### Calculated net spin moments per atom for crystals that contain iron

Here we list net spin moments per atom for 7 crystals that contain iron. The calculations used PBE+U and were run in VASP 6.6.1. The crystal structures were relaxed with PBEsol before these calculations. The mean atomic mass is not a calculated result. It follows from the formula.

```
crystal           structure  mean atomic mass (u)  net moment per atom (μB)
BiFeO3                  R3c                    63                       1.0
Ba2NbFeO6            P4/mmm                    52                       0.5
Ba2NbFeO6             Fm-3m                    52                       0.5
BiFeO3     cubic perovskite                    63                       1.0
Fe2CoO4              spinel                    34                       1.9
FeSbO3                  R3c                    45                       0.0
CaLa2FeO6               R-3                    47                       0.4
```

Fe2CoO4 has the largest net spin moment per atom in the table, 1.9 μB. FeSbO3 has the smallest net spin moment per atom, 0.0 μB. The net spin moment per atom does not follow the mean atomic mass in any clear way in these data.